Calculations with r2SCAN in VASP give the minimum direct gaps shown here. The set holds 20 crystals that contain germanium. All structures come from an earlier relaxation with PBEsol. Unlike the other values, the mean atomic mass is not computed. It is read off the formula.

| crystal | minimum direct gap (eV) | mean atomic mass (u) |
|---|---|---|
| RuGe (P2_13) | 0.3 | 87 |
| HgGeSe2 (Pmn2_1) | 0.7 | 108 |
| Hf2GeN4 (P2_1/m) | 2.0 | 69 |
| LiAlGeO4 (I-4) | 5.0 | 24 |
| SiGeSn2O8 (I-4) | 2.3 | 39 |
| ZrHf2GeO8 (Pm) | 3.7 | 54 |
| Si5GeN8 (Pm) | 4.8 | 23 |
| GeSnPb2S6 (Amm2) | 1.7 | 80 |
| K3AuGe4 (Pmmn) | 1.0 | 76 |
| Zr2SiGeO8 (I-4) | 4.9 | 34 |
| Rb2GeS3 (C2/m) | 2.7 | 57 |
| Ba3GeSe4 (Pm-3m) | 1.4 | 100 |
| MgSc2GeO6 (P4/mmm) | 2.3 | 28 |
| SiGe3 (Pmn2_1) | 0.4 | 61 |
| Ge2SnO6 (C222) | 3.2 | 40 |
| Ge2SiN4 (P2_1/m) | 3.5 | 33 |
| Si3Ge (P-3m1) | 1.0 | 39 |
| Ge4Te2SeS (Cm) | 0.5 | 82 |
| Ge3TeSeS (Cm) | 0.4 | 76 |
| Ge2Bi2Te3Se2 (Cm) | 0.4 | 123 |

In most cases, the mean atomic mass is lower when the minimum direct gap is larger. This is a tendency, not a law. Take Ba3GeSe4 and SiGe3. Ba3GeSe4 has the larger minimum direct gap, 1.4 eV against 0.4 eV. But its mean atomic mass is higher, 100 u against 61 u. The 6 crystals that contain oxygen have a mean minimum direct gap of 3.6 eV. The others average 1.5 eV.